Calculations with PBEsol in the unnamed code yield the formation energy and electronic permittivity of the 10 crystals of two elements in the table. The mean atomic mass comes from the formula, not from the calculations.

| crystal | formation energy (eV/atom) | electronic relative permittivity | mean atomic mass (u) |
|---|---|---|---|
| ZrO2 (P4_2/mnm) | -3.4485 | 5.145 | 41.1 |
| LaCl3 (P6_3/m) | -2.5134 | 3.921 | 61.3 |
| LaBr3 (P6_3/m) | -2.2045 | 4.648 | 94.7 |
| Lu2S3 (R-3c) | -2.0459 | 6.708 | 89.2 |
| GeO2 (rutile) | -1.7464 | 4.465 | 34.9 |
| GeO2 (P1) | -1.6198 | 2.436 | 34.9 |
| MgSe (rock salt) | -1.2636 | 6.685 | 51.6 |
| SiN (Pnnm) | -0.9362 | 5.351 | 21.0 |
| TeO3 (R-3c) | -0.8833 | 5.344 | 43.9 |
| MgH2 (Pa-3) | -0.1896 | 4.861 | 8.8 |

The electronic permittivity does not follow the formation energy in any clear way here. In the table, the highest electronic permittivity belongs to Lu2S3 (6.708) and the lowest electronic permittivity to GeO2 (P1) (2.436).